**Computed volume per atom and formation energy for a set of crystals of three elements**

For 17 crystals of three elements I computed the volume per atom and formation energy with PET-MAD-S 1.6 in UPET. The table gives the results.

\begin{tabular}{lrr}
\hline
crystal & volume per atom (Å³) & formation energy (eV/atom) \\
\hline
AlAgTe2 (Pm) & 27.816 & -0.0711 \\
Ga7As3P4 (R3) & 21.290 & -0.4812 \\
TiSi2N4 (I-42d) & 10.507 & -1.2803 \\
Cd2TeSe (P-4m2) & 32.017 & -0.6597 \\
Na6ZnSn2 (C2/m) & 27.588 & -0.2298 \\
TiSiGe2 (P-4m2) & 23.216 & 0.3369 \\
SrSnN2 (P4/nmm) & 16.612 & -0.4599 \\
Ga4PN3 (P-43m) & 13.378 & -0.4256 \\
Hf3Si3As8 (Imm2) & 22.278 & -0.2597 \\
V6Bi3Sb (R3m) & 18.816 & 0.0483 \\
Ba2CaCl6 (I4/mmm) & 29.782 & -2.7675 \\
Si4Ge3C (P3m1) & 18.402 & 0.2814 \\
Al4AsP3 (P-43m) & 21.093 & -0.7005 \\
Ga6As5P (Cm) & 22.372 & -0.4522 \\
Au3PdSn2 (C2/m) & 20.445 & -0.0891 \\
TiNbB2 (P4/mmm) & 12.024 & -0.5347 \\
Ti2AlPt (P3m1) & 16.031 & -0.4594 \\
\hline
\end{tabular}

Knowing the volume per atom of a crystal here says little about its formation energy. The 3 crystals that contain nitrogen have a mean volume per atom of 13.499 Å³, the others one of 22.369 Å³.